Germanium vacancies, maximum atomic spin moment and maximum gap near the Fermi level

I ran PBE calculations in VASP on 7 germanium vacancies to get their maximum atomic spin moment and maximum gap near the Fermi level. The table gives the results. I used structures relaxed with PBEsol as input for these calculations.

```
crystal,crystal structure,defect,max. spin moment of an atom (μB),max. gap near the Fermi level (eV)
Ge3N4,P6_3/m,"Ge vacancy, cell of 27 atoms",0.718,1.2
GeSnO4,Cmmm,"Ge vacancy, cell of 23 atoms",0.472,1.5
Ge3SnO8,Cmmm,"Ge vacancy (site 1 of 2), cell of 23 atoms",0.479,1.5
GeO2,P3_121,"Ge vacancy, cell of 26 atoms",0.828,1.7
Ge2SiN4,I-42d,"Ge vacancy, cell of 27 atoms",0.459,1.8
Si3Ge3N8,R3,"Ge vacancy, cell of 27 atoms",0.508,2.2
ScNbGe2O8,I-4,"Ge vacancy (site 1 of 2), cell of 23 atoms",0.572,2.6
```

The Ge vacancy in GeO2 has the largest maximum atomic spin moment in the table, 0.828 μB, and the Ge vacancy in Ge2SiN4 the smallest, 0.459 μB. Knowing the maximum gap near the Fermi level of a crystal in this table tells me little about its maximum atomic spin moment.